### Hydrogen interstitials compared by defect formation energy and density of states near the Fermi level

Using CP2K 2026.2 at the PBE level, the defect formation energy and density of states near the Fermi level were obtained for 15 hydrogen interstitials. They are listed below.

| crystal | crystal structure | defect | defect formation energy (eV) | DOS within 0.4 eV of the Fermi level (states/eV per atom) |
|---|---|---|---|---|
| ZrTiN2 | R-3m | H interstitial, cell of 33 atoms | 1.76 | 0.361 |
| MoN | P6_3/mmc | H interstitial, cell of 33 atoms | 1.73 | 0.422 |
| TiVCN | R3m | H interstitial, cell of 29 atoms | 1.63 | 0.434 |
| CrSi2 | I4/mmm | H interstitial, cell of 28 atoms | 1.37 | 0.179 |
| HfTiCN | R3m | H interstitial, cell of 29 atoms | 1.24 | 0.295 |
| NbN | NiAs type | H interstitial, cell of 37 atoms | 1.21 | 0.182 |
| WP | Pnma | H interstitial, cell of 33 atoms | 0.96 | 0.469 |
| HfC | rock salt | H interstitial, cell of 33 atoms | 0.81 | 0.134 |
| AuPdSn8 | C222 | H interstitial, cell of 31 atoms | 0.77 | 0.402 |
| CdSe | rock salt | H interstitial, cell of 33 atoms | 0.71 | 0.072 |
| LaC2 | I4/mmm | H interstitial, cell of 25 atoms | 0.42 | 0.292 |
| NbW2 | I4/mmm | H interstitial, −1.6% biaxial strain in the (001) plane, cell of 28 atoms | 0.18 | 0.405 |
| TiAl4 | Immm | H interstitial, cell of 36 atoms | 0.02 | 0.616 |
| Hf2V2SiGe | P4mm | H interstitial, cell of 25 atoms | -0.27 | 0.447 |
| In2PN | R3m | H interstitial, cell of 29 atoms | -0.44 | 0.102 |

The highest density of states near the Fermi level belongs to the H interstitial in TiAl4 (0.616 states/eV per atom) and the lowest to the H interstitial in CdSe (0.072 states/eV per atom). Across this table, the defect formation energy gives no clear guide to the density of states near the Fermi level. The mean density of states near the Fermi level is 0.426 states/eV per atom over the 4 crystals that contain titanium and 0.282 states/eV per atom over the remainder. The defects carry no charge, and the atoms added or removed are exchanged with the pure elements.